### Results for films that contain oxygen: electron affinity, ionisation energy and band gap

Runs in GPAW 26.7.0 with HSE06@PBE gave the electron affinity, ionisation energy and band gap of the 17 films that contain oxygen listed in the table. Structures used here came from an earlier relaxation with r2SCAN.

\begin{tabular}{lrrrrr}
\hline
crystal & crystal structure & film & electron affinity (eV) & ionisation energy (eV) & band gap (eV) \\
\hline
NbAlO4(010) & Pbcn & 16.9 Å & 3.3 & 7.98 & 4.66 \\
YAuO2(10-10) & P6\_3/mmc & 12.2 Å & 2.6 & 5.98 & 3.42 \\
ZnWO4(010) & P2/c & 11.4 Å & 3.6 & 8.50 & 4.93 \\
LaCO(010) & C2/m & 5.9 Å & 0.8 & 5.14 & 4.31 \\
AgReO4(001) & I4\_1/a & 5.7 Å & 4.7 & 8.40 & 3.73 \\
LuPO4(110) & I4\_1/amd & 4.8 Å & 2.7 & 8.80 & 6.10 \\
ZrSeO(100) & P4/nmm & 7.3 Å & 3.4 & 5.55 & 2.20 \\
BaWO4(001) & I4\_1/a & 6.3 Å & 1.5 & 7.94 & 6.45 \\
Sr2MgWO6(100) & I4/m & 8.2 Å & 2.9 & 6.57 & 3.71 \\
AlGaO3(010) & Cc & 11.2 Å & 3.6 & 8.46 & 4.89 \\
MgZn2Cd3O6(10-10) & P31m & 10.1 Å & 4.7 & 7.02 & 2.29 \\
Li2SiO3(110) & Cmc2\_1 & 4.6 Å & 2.0 & 7.82 & 5.80 \\
ZrSiO4(110) & I4\_1/amd & 7.0 Å & 2.8 & 9.02 & 6.19 \\
BaO2(001) & I4/mmm & 3.4 Å & 1.1 & 5.50 & 4.38 \\
Al2CO(11-20) & P-6m2 & 3.5 Å & 3.0 & 6.13 & 3.14 \\
CaMoO4(001) & I4\_1/a & 11.3 Å & 3.4 & 8.56 & 5.19 \\
Al4GeO8(001) & C2/m & 15.1 Å & 3.9 & 7.89 & 3.95 \\
\hline
\end{tabular}

Of the crystals in the table, BaWO4(001) had the largest band gap (6.45 eV) and ZrSeO(100) the smallest band gap (2.20 eV). A larger band gap tended to go with a higher ionisation energy in this table.

Against this tendency, the ionisation energy of LaCO(010) (5.14 eV) was lower than that of MgZn2Cd3O6(10-10) (7.02 eV), even though LaCO(010) had the larger band gap (4.31 eV against 2.29 eV). The ionisation energy of AgReO4(001) (8.40 eV) differed clearly from that of Sr2MgWO6(100) (6.57 eV), even though their band gap was nearly equal (3.73 eV and 3.71 eV).